Calculated net spin moment per atom and formation energy for crystals that contain europium

Listed are 14 crystals that contain europium with their net spin moment per atom and formation energy, all calculated with PBE+U as implemented in VASP.

| crystal | net moment per atom (μB) | formation energy (eV/atom) |
|---|---|---|
| EuPdSi3 (Cmmm) | 0.0 | -0.47 |
| Eu2Cu4Si3Ge (P4mm) | 0.0 | -0.40 |
| EuZnCu12 (Fm-3c) | 0.5 | -0.05 |
| EuAu4Si2 (P4_2/mmc) | 1.0 | -0.41 |
| EuAl3Pd2 (P6/mmm) | 1.2 | -0.73 |
| Eu2BIN2 (P2_1/m) | 2.3 | -1.48 |
| Eu3Ag8B6 (Fmmm) | 1.3 | 0.34 |
| EuCo9P4 (I4/mcm) | 0.0 | -0.40 |
| Eu2In8Ir (P4/mmm) | 0.0 | -0.34 |
| SrEu2Au2 (R-3) | 2.9 | -0.67 |
| EuGa6Co6 (P6/mmm) | 0.3 | -0.20 |
| Eu2Pd3IrSi4 (C222) | 0.0 | -0.78 |
| Eu6Zn23Sb (Fm-3m) | 0.0 | -0.22 |
| Eu2Ga2Fe15B3 (R-3m) | 0.7 | 0.00 |

Eu3Ag8B6 has the highest formation energy in the table (0.34 eV/atom), and Eu2BIN2 has the lowest formation energy (-1.48 eV/atom). The net spin moment per atom and the formation energy show no clear relation in this table.